## Table of effective hole mass and minimum direct gap for crystals that contain strontium

Listed below are 9 crystals that contain strontium with their effective hole mass and minimum direct gap, as calculated with PBE in CP2K. The geometries used here came from an earlier relaxation with LDA.

| crystal | structure | hole mass (mₑ) | minimum direct gap (eV) |
|---|---|---|---|
| Sr3Ti2SnO9 | P-3m1 | 1.09 | 2.79 |
| SrCaHf2O6 | Amm2 | 1.57 | 4.44 |
| SrSnS2 | P2_1/c | 0.22 | 1.25 |
| Sr2TaBiO6 | I4/m | 0.45 | 2.62 |
| Sr3Ti2PbO9 | P-3m1 | 1.12 | 2.83 |
| Sr2NbAlO6 | P4/mmm | 1.34 | 1.16 |
| SrTiSnPbO6 | I-4 | 1.23 | 2.85 |
| Sr3HfTi2O9 | P-3m1 | 1.13 | 2.54 |
| Sr2ScNbO6 | Amm2 | 1.53 | 1.58 |

SrCaHf2O6 showed the largest effective hole mass in the table (1.57 mₑ), while the smallest effective hole mass, 0.22 mₑ, was found for SrSnS2. The minimum direct gap and the effective hole mass showed no evident connection among these crystals.